Here 9 crystals of three elements are set side by side by their elastic constant C12, elastic constant C11, Young's modulus and elastic constant C44. Every value was computed with HISS using the unnamed code.

```
crystal	structure	C12 (GPa)	C11 (GPa)	Young's modulus (GPa)	C44 (GPa)
CaGeO3	cubic perovskite	142	388	355.5	159.7
Al2CuIr	Heusler	174	220	167.5	117.8
TiAlAg2	P4/mmm	47	158	89.9	71.5
Mg2Sc6C	Fm-3m	48	99	113.8	71.5
Mg2Sc6N	Fm-3m	46	108	119.3	68.2
BaMgAl3	I-4m2	28	87	93.9	51.8
BaMgGa3	I-4m2	31	84	89.8	49.4
LiGaSe2	I-42d	26	61	54.1	31.9
BaMgSi3	I-4m2	40	70	35.6	12.4
```

There is a general trend linking the two properties. Crystals whose elastic constant C44 is higher mostly have a Young's modulus that is higher too. TiAlAg2 and Mg2Sc6N go against the tendency: TiAlAg2 has the higher elastic constant C44 of the two (71.5 GPa against 68.2 GPa), while its Young's modulus is lower (89.9 GPa against 119.3 GPa).